# Overview of density, formation energy, density of states near the Fermi level and lattice parameter a in crystals with the cubic perovskite structure that contain oxygen

For 8 crystals with the cubic perovskite structure that contain oxygen, the density, formation energy, density of states near the Fermi level and lattice parameter a were calculated with r2SCAN in the unnamed plane-wave code. The results are given below.

```
crystal  density (g/cm³)  formation energy (eV/atom)  DOS within 0.2 eV of the Fermi level (states/eV per atom)   a (Å)
PbSbO3             8.604                      -1.211                                                       0.14  4.1746
NbPbO3             8.647                      -2.171                                                       0.39  4.0585
SrNbO3             5.764                      -3.092                                                       0.24  4.0379
CaNbO3             4.706                      -2.969                                                       0.24  3.9971
RbWO3              8.433                      -2.219                                                       0.21  3.9682
KWO3               7.448                      -2.328                                                       0.20  3.9236
NaWO3              7.263                      -2.284                                                       0.20  3.8767
LiWO3              6.884                      -2.191                                                       0.20  3.8619
```

The largest and smallest values of density are found for NbPbO3 (8.647 g/cm³) and CaNbO3 (4.706 g/cm³) respectively. There is a positive tendency: where the density is higher, the formation energy is usually higher. KWO3 is an exception to this: its density is higher than that of LiWO3 (7.448 g/cm³ against 6.884 g/cm³), yet its formation energy is lower (-2.328 eV/atom against -2.191 eV/atom).